## Formation energy, maximum zone-centre phonon frequency without LO shift and minimum optical phonon frequency computed for crystals of space group Fm-3m

The table lists formation energy, maximum zone-centre phonon frequency without LO shift and minimum optical phonon frequency for 8 crystals of space group Fm-3m, calculated with SevenNet-l3i5 in SevenNet.

| crystal | formation energy (eV/atom) | max. phonon at Γ, no LO shift (cm⁻¹) | min. optical phonon at Γ (cm⁻¹) |
|---|---|---|---|
| Ca2LaNbO6 | −2.697 | 826 | −235.8 |
| TaPb2SbO6 | −1.623 | 716 | −180.9 |
| HfRuSn2O6 | −1.640 | 845 | −169.1 |
| La2TiVS6 | −1.517 | 460 | −158.1 |
| HfTiPb2O6 | −2.417 | 802 | −118.8 |
| BaSrHf2O6 | −3.371 | 812 | −107.7 |
| K2CuSbCl6 | −1.245 | 274 | −54.0 |
| HfTiBr6 | −1.257 | 213 | −28.8 |

A higher maximum zone-centre phonon frequency without LO shift tends to go with a lower formation energy in this set. Compare HfRuSn2O6 with BaSrHf2O6: maximum zone-centre phonon frequency without LO shift 845 cm⁻¹ and 812 cm⁻¹, formation energy −1.640 eV/atom and −3.371 eV/atom. Here the higher maximum zone-centre phonon frequency without LO shift comes with the higher formation energy. With maximum zone-centre phonon frequencies without LO shift of 802 cm⁻¹ and 812 cm⁻¹, HfTiPb2O6 and BaSrHf2O6 are almost equal in maximum zone-centre phonon frequency without LO shift, while their formation energies of −2.417 eV/atom and −3.371 eV/atom differ clearly. Mean maximum zone-centre phonon frequency without LO shift: 800 cm⁻¹ for the 5 entries that contain oxygen, 316 cm⁻¹ for the rest. Of all entries, HfRuSn2O6 reaches the highest maximum zone-centre phonon frequency without LO shift (845 cm⁻¹), while HfTiBr6 has the lowest (213 cm⁻¹). Where the phonon table shows a negative frequency, read it as imaginary. The structure in that form is not stable. Some of these crystals exist only on paper, and calculations of this kind do not show which of them can be made.